For 12 crystals that contain tellurium, we calculated the volume per atom and band gap with r2SCAN+D3(BJ), using VASP 6.6.1, and collect the results here.

| crystal | volume per atom (Å³) | band gap (eV) |
|---|---|---|
| TeO2 (P4_12_12) | 14.525 | 3.44 |
| ScSbTe2Se (P2_1/m) | 30.152 | 1.00 |
| WTeSe (R3m) | 22.890 | 0.98 |
| Sc2SbAsTe2Se4 (Pm) | 26.064 | 0.55 |
| Bi2Te2Se (Cm) | 32.666 | 0.54 |
| InBi2SbTe6 (Pm) | 33.546 | 0.38 |
| Sb2Te3 (C2/m) | 33.119 | 0.32 |
| ReWTe2S2 (Pmn2_1) | 21.606 | 0.00 |
| Pt2TeSe3 (P-3m1) | 21.578 | 0.00 |
| Sn4Te3Se3S2 (P3m1) | 27.625 | 0.00 |
| W4Te5S3 (Pm) | 23.912 | 0.00 |
| HfTiTe2Se2 (Pm) | 26.227 | 0.00 |

No clear link between band gap and volume per atom appears in these data.